### Work function and density of states near the Fermi level of films with (10-10) faces

The values in the following table are the work function and density of states near the Fermi level of 10 films with (10-10) faces. I obtained them from PBE calculations carried out in VASP.

| crystal | crystal structure | film | work function (eV) | DOS within 0.2 eV of the Fermi level (states/eV per atom) |
|---|---|---|---|---|
| Ni(10-10) | hcp | 17.2 Å | 4.9 | 2.02 |
| TiWC2(10-10) | R-3m | 4.4 Å | 4.5 | 0.45 |
| In3Ag2(10-10) | P-3m1 | 12.4 Å | 4.0 | 0.48 |
| ZrAlN2(10-10) | P-3m1 | 5.2 Å | 4.0 | 0.50 |
| Ti3CN2(10-10) | P-3m1 | 5.2 Å | 3.8 | 0.52 |
| NaHg2(10-10) | P6/mmm | 13.4 Å | 3.8 | 0.38 |
| Sc(10-10) | hcp | 8.6 Å | 3.5 | 2.00 |
| Ti(10-10) | P6/mmm | 10.6 Å | 3.5 | 1.33 |
| LiZrTa(10-10) | P6_3/mmc | 4.1 Å | 3.0 | 1.23 |
| Ti2CN(10-10) | P-3m1 | 10.4 Å | 3.0 | 0.58 |

I find the highest density of states near the Fermi level for Ni(10-10) and the lowest for NaHg2(10-10), at 2.02 states/eV per atom and 0.38 states/eV per atom respectively. Between work function and density of states near the Fermi level there is no evident link in these data. I compared the 3 crystals that contain carbon with the remainder. Their mean density of states near the Fermi level is 0.52 states/eV per atom, that of the others 1.13 states/eV per atom.